**Crystals with the rutile structure: lattice parameter c and mean nearest-neighbour distance**

For 12 crystals with the rutile structure, lattice parameter c and mean nearest-neighbour distance were computed with PBEsol, using the unnamed code, and are collected below.

\begin{tabular}{lrr}
\hline
crystal & c (Å) & mean nearest-neighbour distance (Å) \\
\hline
SrCl2 & 4.441 & 2.8683 \\
TiSe2 & 3.464 & 2.4686 \\
OsSe2 & 3.864 & 2.4328 \\
RuSe2 & 3.823 & 2.4239 \\
ThO2 & 3.725 & 2.3118 \\
VS2 & 3.127 & 2.2732 \\
CoGe2 & 3.067 & 2.2715 \\
CeO2 & 3.603 & 2.2462 \\
Hf2N & 3.228 & 2.2128 \\
MoO2 & 3.159 & 1.9916 \\
MgF2 & 3.062 & 1.9904 \\
WO2 & 2.671 & 1.9632 \\
\hline
\end{tabular}

Crystals with a larger lattice parameter c tend to have a larger mean nearest-neighbour distance as well, though not in every case. An exception is RuSe2 against TiSe2. Its lattice parameter c is larger (3.823 Å against 3.464 Å), yet its mean nearest-neighbour distance is smaller (2.4239 Å against 2.4686 Å). Of all entries, SrCl2 comes out with the largest lattice parameter c (4.441 Å) and WO2 with the smallest lattice parameter c (2.671 Å).